For 10 crystals that contain aluminium, the mean nearest-neighbour distance and formation energy given below were obtained from PBE calculations performed in Quantum ESPRESSO.

```
crystal             mean nearest-neighbour distance (Å)  formation energy (eV/atom)
Al2TeO6 (Cmmm)                                   1.8932                     -1.9912
HfVAlC (P-6m2)                                   2.3198                     -0.5564
Hf6AlSiC4 (P-6m2)                                2.3746                     -0.8714
Al3AsP2 (I-4m2)                                  2.4064                     -0.5797
Al6SbAs2P3 (P3m1)                                2.4344                     -0.4606
Al2Ga4Sb3P3 (Pmm2)                               2.4911                     -0.2550
AlFe2W (Heusler)                                 2.5337                     -0.1907
Cs3NbAl2C3 (P-62m)                               2.5527                      0.5031
AlGa6Sb7 (R3m)                                   2.6884                     -0.1640
TaAl2Pt (I4/mmm)                                 2.8149                     -0.3011
```

Cs3NbAl2C3 has the highest formation energy in the table (0.5031 eV/atom), and Al2TeO6 the lowest formation energy (-1.9912 eV/atom). For the majority of entries, a larger mean nearest-neighbour distance is accompanied by a higher formation energy. Comparing TaAl2Pt with AlFe2W gives a counterexample. The mean nearest-neighbour distance of TaAl2Pt (2.8149 Å) exceeds that of AlFe2W (2.5337 Å), while the formation energy of TaAl2Pt (-0.3011 eV/atom) is lower than that of AlFe2W (-0.1907 eV/atom).